### Crystals that contain selenium: volume per atom, density and effective electron mass

Here you will find calculated values of the volume per atom, density and effective electron mass for 11 crystals that contain selenium. The calculations were done with PBEsol in Quantum ESPRESSO. The calculations say nothing about whether all of these crystals can be made, and a few of them exist only on paper.

```json
[
  {"crystal": "ZnCd3TeSe3 (P3m1)", "volume per atom (Å³)": 28.16, "density (g/cm³)": 5.65, "electron mass (mₑ)": 0.1},
  {"crystal": "Cd7Se2S5 (I-4m2)", "volume per atom (Å³)": 25.76, "density (g/cm³)": 5.09, "electron mass (mₑ)": 0.1},
  {"crystal": "Zn3Cd2Se2S3 (R3m)", "volume per atom (Å³)": 22.57, "density (g/cm³)": 4.97, "electron mass (mₑ)": 0.1},
  {"crystal": "MgZnSe2 (P3m1)", "volume per atom (Å³)": 24.18, "density (g/cm³)": 4.25, "electron mass (mₑ)": 0.1},
  {"crystal": "Zn2BeSe2S (Imm2)", "volume per atom (Å³)": 19.37, "density (g/cm³)": 4.71, "electron mass (mₑ)": 0.2},
  {"crystal": "MgBeSe2 (P3m1)", "volume per atom (Å³)": 21.30, "density (g/cm³)": 3.73, "electron mass (mₑ)": 0.2},
  {"crystal": "Be2SeS (P-4m2)", "volume per atom (Å³)": 15.47, "density (g/cm³)": 3.46, "electron mass (mₑ)": 0.3},
  {"crystal": "CaSe (rock salt)", "volume per atom (Å³)": 25.25, "density (g/cm³)": 3.91, "electron mass (mₑ)": 0.4},
  {"crystal": "Li8SeS3 (Pm-3m)", "volume per atom (Å³)": 15.66, "density (g/cm³)": 2.04, "electron mass (mₑ)": 0.4},
  {"crystal": "ZnPb3Se4 (P3m1)", "volume per atom (Å³)": 32.36, "density (g/cm³)": 6.43, "electron mass (mₑ)": 0.4},
  {"crystal": "La8Se3S3N4 (Pm)", "volume per atom (Å³)": 24.42, "density (g/cm³)": 5.67, "electron mass (mₑ)": 0.9}
]
```

The density and the volume per atom tend to go together in this table: a higher density usually comes with a larger volume per atom. Compare Zn3Cd2Se2S3 with CaSe. Although Zn3Cd2Se2S3 has the higher density (4.97 g/cm³, against 3.91 g/cm³ for CaSe), its volume per atom of 22.57 Å³ is smaller than the 25.25 Å³ of CaSe. The density of a crystal follows from two numbers: the mean atomic mass and the volume per atom. Dividing the first by the second and multiplying by 1.6605 converts u per Å³ into g/cm³. Of all crystals in the table, ZnPb3Se4 has the highest density (6.43 g/cm³) and Li8SeS3 the lowest (2.04 g/cm³).